In this table you will find 10 films with (10-10) faces. I computed their ionisation energy and minimum direct gap with HSE06@PBE, running GPAW. These values rest on structures that had already been relaxed, using PBEsol rather than the present method.

| crystal | crystal structure | film | ionisation energy (eV) | minimum direct gap (eV) |
|---|---|---|---|---|
| PbSnS2(10-10) | R-3m | 4.8 Å | 5.204 | 1.426 |
| SiGe(10-10) | wurtzite | 10.2 Å, H-capped | 4.768 | 1.471 |
| AlAs(10-10) | wurtzite | 13.9 Å | 5.737 | 2.335 |
| ZnO(10-10) | wurtzite | 11.2 Å | 7.340 | 2.555 |
| BP(10-10) | wurtzite | 8.3 Å | 5.524 | 2.558 |
| Al5GaN6(10-10) | P31m | 4.7 Å | 6.280 | 3.161 |
| AgCl(10-10) | wurtzite | 3.6 Å | 6.638 | 3.301 |
| SiC(10-10) | P6_3mc | 8.0 Å, H-capped | 5.640 | 3.772 |
| AlN(10-10) | wurtzite | 13.5 Å | 6.586 | 4.075 |
| BeO(10-10) | wurtzite | 9.3 Å | 8.410 | 7.367 |

Broadly, I see minimum direct gap and ionisation energy rising and falling together here, in the sense that a larger minimum direct gap tends to come with a higher ionisation energy. Not every pair fits. For SiC(10-10) and ZnO(10-10) the minimum direct gap is 3.772 eV and 2.555 eV, the ionisation energy 5.640 eV and 7.340 eV, so SiC(10-10) has the lower ionisation energy in spite of its larger minimum direct gap. Of the crystals in the table, BeO(10-10) has the largest minimum direct gap (7.367 eV) and PbSnS2(10-10) the smallest (1.426 eV).